The table holds calculated minimum direct gaps of 11 crystals that contain arsenic. Method: HSE06@PBE. Program: GPAW 26.7.0. These calculations start from structures relaxed with another method, PBE. The mean atomic mass follows directly from the formula. It was not calculated.

| crystal | mean atomic mass (u) | minimum direct gap (eV) |
|---|---|---|
| Li4Zn4AsP3 (P-43m) | 38 | 1.696 |
| Ca2Li2SbAs (P4mm) | 48 | 1.697 |
| AlB4SbAs4 (Cm) | 49 | 1.529 |
| Al2GaBAs4 (Cm) | 54 | 1.234 |
| Al3In3As2P4 (Cm) | 58 | 1.877 |
| Ga2AsP (P3m1) | 61 | 1.427 |
| AlGa3As3P (Cm) | 61 | 1.412 |
| AlInAsP (R3m) | 62 | 1.294 |
| Al3Ga3Sb2As4 (Cm) | 69 | 1.139 |
| GaInAsP (Pmn2_1) | 73 | 0.929 |
| Ca2Mg4Bi3As (Cm) | 88 | 1.010 |

The minimum direct gap is largest for Al3In3As2P4 (1.877 eV) and smallest for GaInAsP (0.929 eV). A larger minimum direct gap mostly goes with a lower mean atomic mass. Ga2AsP does not follow this. Its minimum direct gap is larger than that of Al2GaBAs4, 1.427 eV against 1.234 eV. Yet its mean atomic mass is higher: 61 u against 54 u. The crystals that contain gallium number 5. Their minimum direct gap is 1.228 eV on average, against 1.517 eV for the others.